What follows is a table of 13 molybdenum-doped crystals that contain carbon together with their substitution energy, change in volume per atom, density of states near the Fermi level and distance to the site's neighbours, each value calculated with PBE in VASP 6.6.1.

```
crystal    crystal structure                      defect  substitution energy (eV)  change in volume (%)  DOS within 0.4 eV of the Fermi level (states/eV per atom)  mean distance to neighbours (Å)
Hf7TiC4N4               Pmm2  Mo-doped, cell of 32 atoms                      3.09                  -1.0                                                        0.3                             2.28
Hf2Ta2CN3              P-6m2  Mo-doped, cell of 32 atoms                      2.58                  -0.7                                                        0.3                             2.30
TiNbCN                   R3m  Mo-doped, cell of 28 atoms                      2.37                   0.4                                                        0.4                             2.20
ZrHf3C4                 R-3m  Mo-doped, cell of 32 atoms                      2.03                  -1.4                                                        0.2                             2.26
ZrHfC2                  R-3m  Mo-doped, cell of 28 atoms                      2.01                  -1.5                                                        0.2                             2.26
Ta5NbC6                 P2/m  Mo-doped, cell of 24 atoms                      1.49                  -0.5                                                        0.3                             2.24
HfTaNbC3                I4mm  Mo-doped, cell of 30 atoms                      1.43                  -0.4                                                        0.3                             2.27
HfTiC2                  Pmmn  Mo-doped, cell of 32 atoms                      1.28                  -0.2                                                        0.2                             2.21
Ti2GeC              P6_3/mmc  Mo-doped, cell of 32 atoms                      1.15                  -0.4                                                        0.4                             2.13
TaNbC2                 P-3m1  Mo-doped, cell of 32 atoms                      1.09                  -0.5                                                        0.4                             2.15
TaNbC                   P3m1  Mo-doped, cell of 27 atoms                      0.74                  -0.5                                                        0.4                             2.15
HfNbW2C3                 R3m  Mo-doped, cell of 28 atoms                      0.67                  -0.9                                                        0.3                             2.16
V2AlC               P6_3/mmc  Mo-doped, cell of 32 atoms                      0.58                   0.8                                                        0.6                             2.09
```

Comparing the columns shows that a larger distance to the site's neighbours mostly accompanies a higher substitution energy, even if the pattern has exceptions. A counterexample appears with Mo-doped TiNbCN and Mo-doped HfTaNbC3: with 2.37 eV against 1.43 eV, Mo-doped TiNbCN has the higher substitution energy, and still its distance to the site's neighbours is smaller, at 2.20 Å compared with 2.27 Å.

Here the defects carry no charge, and their energies are stated relative to exchanging atoms with the pure elements.